Sheets that contain germanium: ionisation energy, band gap and electron affinity

For 13 sheets that contain germanium I calculated the ionisation energy, band gap and electron affinity with HSE06, using VASP, and collected the results in the table below. The crystal structures were relaxed beforehand with PBEsol, not with the method used for these values.

```json
[
  {"crystal": "GeSnO2", "ionisation energy (eV)": 6.1, "band gap (eV)": 3.42, "electron affinity (eV)": 2.59},
  {"crystal": "GeSnSeO3", "ionisation energy (eV)": 7.5, "band gap (eV)": 3.17, "electron affinity (eV)": 4.31},
  {"crystal": "Ge3SnC4", "ionisation energy (eV)": 5.2, "band gap (eV)": 2.85, "electron affinity (eV)": 2.31},
  {"crystal": "Ge2IBr3", "ionisation energy (eV)": 6.6, "band gap (eV)": 2.85, "electron affinity (eV)": 3.74},
  {"crystal": "CdGeBr6", "ionisation energy (eV)": 7.8, "band gap (eV)": 2.72, "electron affinity (eV)": 5.06},
  {"crystal": "GeIBr", "ionisation energy (eV)": 6.4, "band gap (eV)": 2.68, "electron affinity (eV)": 3.68},
  {"crystal": "GeP", "ionisation energy (eV)": 6.0, "band gap (eV)": 2.38, "electron affinity (eV)": 3.62},
  {"crystal": "GeSn3C4", "ionisation energy (eV)": 5.0, "band gap (eV)": 2.22, "electron affinity (eV)": 2.78},
  {"crystal": "GeSnS4", "ionisation energy (eV)": 7.1, "band gap (eV)": 1.86, "electron affinity (eV)": 5.21},
  {"crystal": "GeS", "ionisation energy (eV)": 4.8, "band gap (eV)": 1.84, "electron affinity (eV)": 2.94},
  {"crystal": "Ge4Se3S", "ionisation energy (eV)": 4.5, "band gap (eV)": 1.37, "electron affinity (eV)": 3.11},
  {"crystal": "Ge3Sn3Se8S4", "ionisation energy (eV)": 6.3, "band gap (eV)": 1.00, "electron affinity (eV)": 5.32},
  {"crystal": "Ge5SnSe8S4", "ionisation energy (eV)": 6.2, "band gap (eV)": 0.79, "electron affinity (eV)": 5.42}
]
```

As a rough rule, crystals with a larger electron affinity here also tend to have a higher ionisation energy, though not in every case. Ge5SnSe8S4 and GeSnSeO3 go against the trend. The electron affinity is larger for Ge5SnSe8S4 (5.42 eV versus 4.31 eV), but the ionisation energy of Ge5SnSe8S4 (6.2 eV) is lower than that of GeSnSeO3 (7.5 eV).

We see the same kind of exception with Ge4Se3S and GeSnO2. Although the electron affinity of Ge4Se3S is larger (3.11 eV against 2.59 eV), its ionisation energy is lower: 4.5 eV for Ge4Se3S versus 6.1 eV for GeSnO2. The highest ionisation energy in the table belongs to CdGeBr6 (7.8 eV). The lowest belongs to Ge4Se3S (4.5 eV). The mean ionisation energy is 6.9 eV for the 3 crystals that contain bromine and 5.9 eV for all the others.